Films that contain tungsten, calculated mean nearest-neighbour distance, density of states near the Fermi level and work function

11 films that contain tungsten. Columns: mean nearest-neighbour distance, density of states near the Fermi level and work function. Values calculated with PBEsol, run in GPAW.

\begin{tabular}{lrrrrr}
\hline
crystal & crystal structure & film & mean nearest-neighbour distance (Å) & DOS within 0.2 eV of the Fermi level (states/eV per atom) & work function (eV) \\
\hline
VReW(001) & – & 13 Å, Re at the surface & 2.5428 & 0.601 & 4.8 \\
WMo(010) & Imma & 6.7 Å & 2.6575 & 0.833 & 4.9 \\
TaWSi4(100) & C2/m & 8.0 Å & 2.5595 & 0.546 & 4.3 \\
WMoSi2As2(100) & – & 8 Å, As at the surface & 2.6133 & 0.720 & 4.8 \\
NiPtW(100) & Imm2 & 5.4 Å & 2.4952 & 0.696 & 5.0 \\
W3Si5Ge(010) & Fmm2 & 13.7 Å & 2.5443 & 0.469 & 4.4 \\
WSiC2(11-20) & P3m1 & 6.2 Å & 1.8830 & 0.286 & 4.9 \\
WSi2(101) & I4/mmm & 5.9 Å & 2.5394 & 0.646 & 5.1 \\
VW2Si6(010) & Immm & 15.6 Å & 2.5409 & 0.547 & 4.4 \\
IrW(001) & Pmma & 9.6 Å & 2.6843 & 0.848 & 5.2 \\
W2Mo(001) & I4/mmm & 9.5 Å & 2.6439 & 0.979 & 4.2 \\
\hline
\end{tabular}

Range of density of states near the Fermi level: from 0.286 states/eV per atom for WSiC2(11-20) to 0.979 states/eV per atom for W2Mo(001). In most rows a higher density of states near the Fermi level goes with a larger mean nearest-neighbour distance. NiPtW(100) and TaWSi4(100) go against the trend. Density of states near the Fermi level: 0.696 states/eV per atom and 0.546 states/eV per atom. Mean nearest-neighbour distance: 2.4952 Å and 2.5595 Å, so the mean nearest-neighbour distance of NiPtW(100) is smaller. 3 crystals contain molybdenum. Their mean density of states near the Fermi level is 0.844 states/eV per atom, against 0.580 states/eV per atom for the rest.